**Calculated change in volume per atom and distance to the site's neighbours for a set of point defects in crystals that contain oxygen**

The following table summarizes calculated change in volume per atom and distance to the site's neighbours for 14 point defects in crystals that contain oxygen. The calculations employed SevenNet-l3i5+D3(BJ) as implemented in SevenNet.

```
crystal     crystal structure                                          defect  change in volume (%)  mean distance to neighbours (Å)
Zn2CuAs2O8                P-1                      Ge-doped, cell of 26 atoms                  -1.1                            1.777
GaInO3               P6_3/mmc                                        16.7% Ge                   0.3                            1.881
SrTiO3                 I4/mcm                      Sb-doped, cell of 40 atoms                   1.0                            1.971
CaTiO3                   Pnma                                          25% Ta                   2.7                            1.991
TiO2                 P4_2/mnm                      Pt-doped, cell of 24 atoms                   1.0                            2.020
ScAlO3                    R32                      Ga-doped, cell of 40 atoms                   0.8                            2.029
GeO2                 P4_2/mnm                      Ag-doped, cell of 24 atoms                   3.6                            2.039
LaYTa2O8                   P2                       W-doped, cell of 24 atoms                   0.2                            2.040
HfTiO4                     Cm                                        16.7% Nb                   1.3                            2.048
CrInO3                    R3c                      Co-doped, cell of 40 atoms                   0.1                            2.067
ZrHfO4                  P-4m2  12.5% N, −1% biaxial strain in the (001) plane                  -1.0                            2.135
BaCrO2                 P4/mmm                      Bi-doped, cell of 32 atoms                   3.0                            2.278
MgZnO2                   R-3m                       P-doped, cell of 32 atoms                   4.9                            2.295
LaAlO3                   Imma                                          25% Ce                  -0.4                            2.679
```

No consistent trend connects the distance to the site's neighbours with the change in volume per atom in the present data. Among the crystals considered, LaAlO3 with 25% Ce has the largest distance to the site's neighbours (2.679 Å), while Ge-doped Zn2CuAs2O8 has the smallest (1.777 Å).